The table below lists the formation energy, density and mean nearest-neighbour distance of 11 crystals of space group P6_3mc, calculated with PBE in VASP. No calculation was needed for the mean atomic mass, which is obtained from the formula. Volumes calculated with PBE are generally slightly larger than measured values, which leads to densities that are slightly too low.

```
crystal	formation energy (eV/atom)	mean atomic mass (u)	density (g/cm³)	mean nearest-neighbour distance (Å)
AgPbN	0.7523	109.7	9.87	2.42
SiSn3	0.1224	96.1	4.96	2.69
SrSnSe3	-0.8000	88.6	4.91	2.81
GaIn2As3	-0.2400	87.4	5.24	2.59
NbTlC2	0.8193	80.3	8.01	2.09
IrBC	0.3154	71.7	8.73	1.72
TaGeC2	0.3317	69.4	8.57	2.04
AgGeN	0.2972	64.8	7.35	2.25
CuS	-0.1730	47.8	4.47	2.26
Ti2AlN3	-1.3031	27.5	3.88	1.95
TiSiC2	-0.1349	25.0	3.51	1.94
```

Crystals with a larger mean nearest-neighbour distance tend to have a higher mean atomic mass as well, although the trend is not perfect. CuS and IrBC go against this tendency. The mean nearest-neighbour distance is larger for CuS (2.26 Å) than for IrBC (1.72 Å), whereas the mean atomic mass of CuS, 47.8 u, is lower than that of IrBC, 71.7 u. SrSnSe3 likewise does not follow the trend when set against AgPbN. Its mean nearest-neighbour distance is larger (2.81 Å versus 2.42 Å), whereas its mean atomic mass is lower (88.6 u versus 109.7 u). At the top of the range for mean nearest-neighbour distance is SrSnSe3, with 2.81 Å. At the bottom is IrBC, with 1.72 Å.